Below are the bulk modulus, maximum zone-centre phonon frequency without LO shift and shear modulus of 18 crystals of four elements. All values were calculated with LDA, using CP2K 2026.2. It should be kept in mind that these calculations do not decide whether all of the crystals can be made, and that some exist only on paper.

```
crystal      structure  bulk modulus (GPa)  max. phonon at Γ, no LO shift (cm⁻¹)  shear modulus (GPa)
GeSnTeSe           R3m                  46                                 173.2                30.73
InSbTe2Se          R3m                  45                                 177.2                17.45
GaIn3SbAs3        Amm2                  56                                 223.3                27.47
ScInGeTe4          R3m                  40                                 243.4                10.02
CrAgTeSe           R3m                  73                                 259.6                24.71
ZrTiCo2Sb2       P-4m2                 161                                 270.1                83.54
Ga2InBi2P        I-4m2                  52                                 293.2                22.30
In4SbAsP2        P-42m                  60                                 301.6                27.53
Ga4Te2SeS         P3m1                  31                                 302.6                16.86
AlGaSbAs    I2_12_12_1                  64                                 358.1                38.07
Zr2TiSnS8         P2/m                  47                                 363.0                29.00
Al2In2SbP3          Pm                  68                                 380.6                33.76
Ga2CuPS2         I-4m2                  93                                 385.6                44.39
AlInAsP           Pmm2                  73                                 406.6                37.28
AlGa2SbP2         Imm2                  76                                 413.6                44.54
Sc2GaInS6           Cm                  57                                 416.3                27.17
In3BAs2P2         Pmm2                  74                                 590.6                29.97
ScGaIn2O6           R3                 195                                 636.6                74.04
```

In the table, ZrTiCo2Sb2 has the highest shear modulus, at 83.54 GPa, and ScInGeTe4 has the lowest shear modulus, at 10.02 GPa. In most cases, a crystal whose bulk modulus is higher also has a higher shear modulus.

CrAgTeSe and GeSnTeSe run against this tendency. CrAgTeSe has the higher bulk modulus, 73 GPa against 46 GPa, but its shear modulus, 24.71 GPa, is lower than the 30.73 GPa of GeSnTeSe. The 5 crystals that contain tellurium have a mean shear modulus of 19.95 GPa. The others have a mean of 39.93 GPa.